The table below lists the distance to the site's neighbours and change in volume per atom of 11 point defects in crystals that contain cobalt, calculated with MACE-MPA-0 in MACE.

```
crystal	crystal structure	defect	mean distance to neighbours (Å)	change in volume (%)
AlCo	CsCl type	Sn-doped, cell of 32 atoms	2.53	1.9
TaCo2	cubic Laves	Ru-doped, cell of 24 atoms	2.45	1.3
Co3NiSi4	R3	Mn-doped, cell of 32 atoms	2.53	0.2
Co2Si	Pnma	Al-doped, cell of 24 atoms	2.45	1.1
Co	fcc	6.25% Ni	2.49	0.1
TaCo2Ag	P4/mmm	12.5% V	2.66	-0.5
VCo4Ni3Si4	Pm	Al-doped, cell of 24 atoms	2.60	1.7
Co3Cu2	P-3m1	5.56% Ru	2.53	1.0
Co3Si	P6_3/mmc	Sb-doped, cell of 24 atoms	2.57	3.2
V6CoIr	Pm-3	Ni-doped, cell of 32 atoms	2.64	0.2
Co5Ni4	I4/mmm	Fe-doped, cell of 27 atoms	2.49	0.3
```

Across these crystals, knowing the distance to the site's neighbours says little about the change in volume per atom.